Mean nearest-neighbour distance and formation energy for crystals of four elements

Using VASP with PBE, we calculated the mean nearest-neighbour distance and formation energy of 8 crystals of four elements, and the results are collected in the table.

| crystal | structure | mean nearest-neighbour distance (Å) | formation energy (eV/atom) |
|---|---|---|---|
| Pb4AsTe2Br | P1 | 3.0797 | -0.421 |
| Na2GePbS4 | C2/m | 2.6202 | -0.580 |
| YScCoNi | Pmc2_1 | 2.5822 | -0.318 |
| Pd2BiAsBr2 | P2_1 | 2.5286 | -0.232 |
| KLiHfN2 | P-4m2 | 2.2461 | -0.922 |
| ZnCdCu2O4 | P4/mmm | 2.2181 | -0.683 |
| Ca2NbSnO6 | Pmm2 | 2.0877 | -2.422 |
| HfTi2SiO8 | C2/m | 1.8815 | -2.999 |

Pb4AsTe2Br has the largest mean nearest-neighbour distance in the table, at 3.0797 Å, and HfTi2SiO8 the smallest, at 1.8815 Å. As a rule, though not always, the entries with a higher formation energy also show a larger mean nearest-neighbour distance. Pd2BiAsBr2 and Pb4AsTe2Br run against this tendency: Pd2BiAsBr2 has the higher formation energy of the two (-0.232 eV/atom against -0.421 eV/atom), yet its mean nearest-neighbour distance is smaller (2.5286 Å against 3.0797 Å).